Transverse speed of sound and Poisson's ratio for a set of crystals of space group P4/mmm

This table gathers calculated values of transverse speed of sound and Poisson's ratio for 13 crystals of space group P4/mmm. The calculations used PBE and were run in the unnamed plane-wave code.

```json
[
  {"crystal": "Pt2SiGe", "transverse speed of sound (km/s)": 1.1, "Poisson's ratio": 0.456},
  {"crystal": "YCd4PO4", "transverse speed of sound (km/s)": 2.4, "Poisson's ratio": 0.322},
  {"crystal": "La2TlCdAg4", "transverse speed of sound (km/s)": 1.1, "Poisson's ratio": 0.414},
  {"crystal": "AlRu2Ge", "transverse speed of sound (km/s)": 3.3, "Poisson's ratio": 0.297},
  {"crystal": "AuPd", "transverse speed of sound (km/s)": 1.6, "Poisson's ratio": 0.378},
  {"crystal": "WSiGe", "transverse speed of sound (km/s)": 3.8, "Poisson's ratio": 0.181},
  {"crystal": "RbKBr2", "transverse speed of sound (km/s)": 1.4, "Poisson's ratio": 0.306},
  {"crystal": "MgZnS2", "transverse speed of sound (km/s)": 3.6, "Poisson's ratio": 0.248},
  {"crystal": "MgZnSe2", "transverse speed of sound (km/s)": 2.7, "Poisson's ratio": 0.264},
  {"crystal": "CsRbBr2", "transverse speed of sound (km/s)": 1.3, "Poisson's ratio": 0.287},
  {"crystal": "ZnCdO2", "transverse speed of sound (km/s)": 2.6, "Poisson's ratio": 0.344},
  {"crystal": "YAlIn2", "transverse speed of sound (km/s)": 2.3, "Poisson's ratio": 0.273},
  {"crystal": "Ta2SiC", "transverse speed of sound (km/s)": 3.1, "Poisson's ratio": 0.269}
]
```

As a general tendency, the Poisson's ratio is lower in crystals whose transverse speed of sound is higher. For ZnCdO2 and CsRbBr2 the pattern is reversed: ZnCdO2 leads in transverse speed of sound (2.6 km/s against 1.3 km/s), yet its Poisson's ratio is higher (0.344 against 0.287). AlRu2Ge and MgZnSe2 do not follow the tendency either, since AlRu2Ge has the higher transverse speed of sound (3.3 km/s vs. 2.7 km/s) while its Poisson's ratio is higher than that of MgZnSe2 (0.297 vs. 0.264). The Poisson's ratio is highest for Pt2SiGe (0.456) and lowest for WSiGe (0.181). For the 3 crystals that contain cadmium, the Poisson's ratio averages 0.360. The other crystals average 0.296.